### The maximum atomic spin moment and gap between filled and empty levels of point defects in crystals that contain oxygen

The following table gives calculated maximum atomic spin moment and gap between filled and empty levels for 12 point defects in crystals that contain oxygen. The calculations used PBE0 as implemented in the unnamed code. The crystal structures were relaxed beforehand with r2SCAN.

| crystal | crystal structure | defect | max. spin moment of an atom (μB) | gap between filled and empty levels (eV) |
|---|---|---|---|---|
| ThGeO4 | I4_1/amd | La-doped, cell of 36 atoms | 0.132 | 0.000 |
| BiVO4 | I4_1/a | far pair of Cl dopants, cell of 24 atoms | 0.717 | 3.350 |
| YScSi2O7 | C2 | Sb-doped, cell of 33 atoms | 0.224 | 2.733 |
| MgSiO3 | R3c | Mg vacancy, cell of 39 atoms | 0.298 | 0.905 |
| YAlO3 | R32 | Y interstitial, cell of 41 atoms | 0.131 | 1.825 |
| ZrO2 | rutile | N-doped, cell of 24 atoms | 0.665 | 3.361 |
| Li6BrClO2 | P4/mmm | Mn-doped, cell of 30 atoms | 3.316 | 2.500 |
| Na2NiO2 | Immm | Cu-doped, cell of 35 atoms | 0.686 | 3.850 |
| NaTi2BiO6 | R3 | Ti vacancy (6-fold site), cell of 29 atoms | 0.708 | 2.561 |
| ScInSi2O7 | C2 | Sn-doped, cell of 44 atoms | 0.180 | 1.942 |
| Sr2ZrTiO6 | I4/m | Zr-on-Sr antisite, cell of 40 atoms | 0.651 | 1.829 |
| Ba3MoO6 | C2/m | P-doped, cell of 30 atoms | 0.513 | 2.426 |

On the whole, the gap between filled and empty levels increases with the maximum atomic spin moment, though the trend admits exceptions. Mn-doped Li6BrClO2 has a larger maximum atomic spin moment than N-doped ZrO2 (3.316 μB against 0.665 μB), yet its gap between filled and empty levels is smaller, at 2.500 eV against 3.361 eV. Likewise, the Zr-on-Sr antisite in Sr2ZrTiO6 and Sb-doped YScSi2O7 do not follow the pattern. With 0.651 μB, the Zr-on-Sr antisite in Sr2ZrTiO6 has the larger maximum atomic spin moment of the two, compared with 0.224 μB for Sb-doped YScSi2O7, yet the gap between filled and empty levels of the Zr-on-Sr antisite in Sr2ZrTiO6 (1.829 eV) is smaller than that of Sb-doped YScSi2O7 (2.733 eV). Of all entries, the largest gap between filled and empty levels belongs to Cu-doped Na2NiO2 (3.850 eV) and the smallest gap between filled and empty levels to La-doped ThGeO4 (0.000 eV). La-doped ThGeO4 and the Y interstitial in YAlO3 have nearly the same maximum atomic spin moment (0.132 μB and 0.131 μB) but clearly different values of the gap between filled and empty levels, at 0.000 eV and 1.825 eV.